The following 9 crystals that contain iron are shown with volume per atom and density. The calculations used PET-OMat-S and were run in UPET. The mean atomic mass is fixed by the formula. It is not an output of the calculations.

| crystal | structure | mean atomic mass (u) | volume per atom (Å³) | density (g/cm³) |
|---|---|---|---|---|
| ZnFe5O8 | F-43m | 33.76 | 11.29 | 4.965 |
| NbFeSn2O6 | Amm2 | 48.22 | 13.91 | 5.757 |
| FeNi2OsB4 | Pm | 50.84 | 8.55 | 9.869 |
| FeNi | P4/mmm | 57.27 | 11.19 | 8.496 |
| FeCo | I4_1/amd | 57.39 | 11.36 | 8.392 |
| TiFePbBiO6 | Imm2 | 61.59 | 13.98 | 7.314 |
| BiFeO3 | P4mm | 62.56 | 13.92 | 7.461 |
| Fe6CoPt | R-3m | 73.64 | 12.30 | 9.940 |
| MnFe2Pd8Pt | Pmm2 | 101.09 | 14.83 | 11.320 |

A larger volume per atom goes with a higher mean atomic mass in most cases here. An exception is ZnFe5O8. It has a larger volume per atom than FeNi2OsB4 (11.29 Å³ and 8.55 Å³), yet a lower mean atomic mass (33.76 u and 50.84 u). At 14.83 Å³, the volume per atom of MnFe2Pd8Pt is the largest here. The volume per atom of FeNi2OsB4, 8.55 Å³, is the smallest.